Calculated band gap and volume per atom for crystals that contain oxygen

For 7 crystals that contain oxygen I calculated the band gap and volume per atom with PBE, using Quantum ESPRESSO. The results are in the table below. The mean atomic mass column comes from the chemical formula alone.

| crystal | structure | band gap (eV) | mean atomic mass (u) | volume per atom (Å³) |
|---|---|---|---|---|
| BaTiAl2O6 | P4/mmm | 0.4 | 33.5 | 10.531 |
| HfTiTaNbO8 | Cmm2 | 0.0 | 52.4 | 11.999 |
| Sr2NbBiO6 | I4/m | 2.2 | 57.3 | 15.111 |
| SrCdO2 | P4/mmm | 0.0 | 58.0 | 15.591 |
| Ti3Bi4O12 | I4/mmm | 1.4 | 61.7 | 12.899 |
| LaLuO3 | P2_1/m | 4.1 | 72.4 | 14.526 |
| HfTiPb2O6 | Amm2 | 2.4 | 73.7 | 14.011 |

Crystals with a larger band gap mostly have a higher mean atomic mass as well, though not in every case. BaTiAl2O6 does not fit the trend. Compared with SrCdO2, its band gap is larger (0.4 eV against 0.0 eV), while its mean atomic mass is lower (33.5 u against 58.0 u).